**Point defects in crystals that contain antimony: change in volume per atom and distance to the site's neighbours**

Below you'll find the change in volume per atom and distance to the site's neighbours of 11 point defects in crystals that contain antimony. Everything was calculated in VASP 6.6.1 at the r2SCAN level.

| crystal | crystal structure | defect | change in volume (%) | mean distance to neighbours (Å) |
|---|---|---|---|---|
| CoSbS | P2_13 | N-doped, cell of 24 atoms | -2.6 | 2.21 |
| GaBSb2 | R3m | 12.5% Ge | -3.9 | 2.32 |
| Ga2SbP | P3m1 | Si-doped, cell of 36 atoms | 0.2 | 2.44 |
| Al4GaSb2As3 | Imm2 | Si-doped, cell of 30 atoms | 0.0 | 2.50 |
| In2SbAs | P-4m2 | 12.5% Zn | -3.3 | 2.58 |
| Sc2Ni2BiSb | R3m | 25% Se | -1.2 | 2.63 |
| Al7Sb6As | R3m | 14.3% Zn | -0.8 | 2.66 |
| AlIn2SbP2 | Imm2 | Sn-doped, cell of 30 atoms | 0.1 | 2.71 |
| GaSb | zinc blende | Cl-doped, cell of 32 atoms | 1.1 | 2.73 |
| Al4SbP3 | Cm | Pb-doped, cell of 32 atoms | 2.4 | 2.74 |
| SnSbPS6 | R3 | Pb-doped, cell of 36 atoms | 0.5 | 2.88 |

The largest change in volume per atom in the table belongs to Pb-doped Al4SbP3, at 2.4 %, and the smallest to GaBSb2 with 12.5% Ge, at -3.9 %. In most cases, a crystal with a larger distance to the site's neighbours also has a larger change in volume per atom. It doesn't hold for Sc2Ni2BiSb with 25% Se compared with Si-doped Ga2SbP. Its distance to the site's neighbours is larger (2.63 Å against 2.44 Å), yet its change in volume per atom, at -1.2 %, is smaller than that of Si-doped Ga2SbP, at 0.2 %.